## Computed energy above the bulk and effective hole mass for sheets that contain sulfur

This memo reports the energy above the bulk and effective hole mass of 15 sheets that contain sulfur. All values were calculated with r2SCAN+D3(BJ) using the unnamed plane-wave code.

```
crystal             form  energy above the bulk (J/m²)  hole mass (mₑ)
InS         single layer                           0.3             4.2
ZnGa2S4     single layer                           0.3             0.6
GaS             3 layers                           0.3             4.8
GaInS2          3 layers                           0.3             4.6
Sn3Se5S         2 layers                           0.3             0.4
InSbS           2 layers                           0.3             1.0
SiSeS           2 layers                           0.3             0.4
ZrHf2TiS8       2 layers                           0.4             0.3
Hg3AsSe3SI      3 layers                           0.4             0.5
NbReMoS6    single layer                           0.4             3.0
Mo3TeSeS4       2 layers                           0.5             1.5
MoS2            4 layers                           0.5             0.7
WS2             2 layers                           0.5             0.9
WMoSe3S         3 layers                           0.5             1.1
Cu2SO4          3 layers                           0.6             6.4
```

The effective hole mass ranges from 0.3 mₑ for ZrHf2TiS8 to 6.4 mₑ for Cu2SO4. The values of effective hole mass do not follow those of energy above the bulk in any recognizable pattern here. A mean effective hole mass of 0.8 mₑ is obtained for the 5 crystals that contain selenium, against 2.6 mₑ for all others.